### Calculated mean nearest-neighbour distance and density for crystals of two elements

We calculated the mean nearest-neighbour distance and density of 11 crystals of two elements with PBEsol. The calculations were run in the unnamed code, and the results are collected in the table below.

\begin{tabular}{lrr}
\hline
crystal & mean nearest-neighbour distance (Å) & density (g/cm³) \\
\hline
AgBi2 (Cmcm) & 3.04 & 10.496 \\
Ga6Se7 (P2\_1/m) & 2.54 & 5.861 \\
FeSe2 (Pnnm) & 2.33 & 7.453 \\
ZnGa2 (fluorite) & 2.59 & 6.372 \\
CuSn4 (Ccce) & 2.75 & 7.662 \\
ThSc (P4/mmm) & 3.35 & 8.470 \\
TlAs (CsCl type) & 3.12 & 9.963 \\
CoW2 (fluorite) & 2.47 & 15.284 \\
NaBr (rock salt) & 2.96 & 3.282 \\
InAu (R-3m) & 2.83 & 12.078 \\
Zr3Si (P4\_2/n) & 2.74 & 6.270 \\
\hline
\end{tabular}

Among these crystals the mean nearest-neighbour distance is largest for ThSc and smallest for FeSe2, with values of 3.35 Å and 2.33 Å. No clear connection between the density and the mean nearest-neighbour distance can be seen in these data.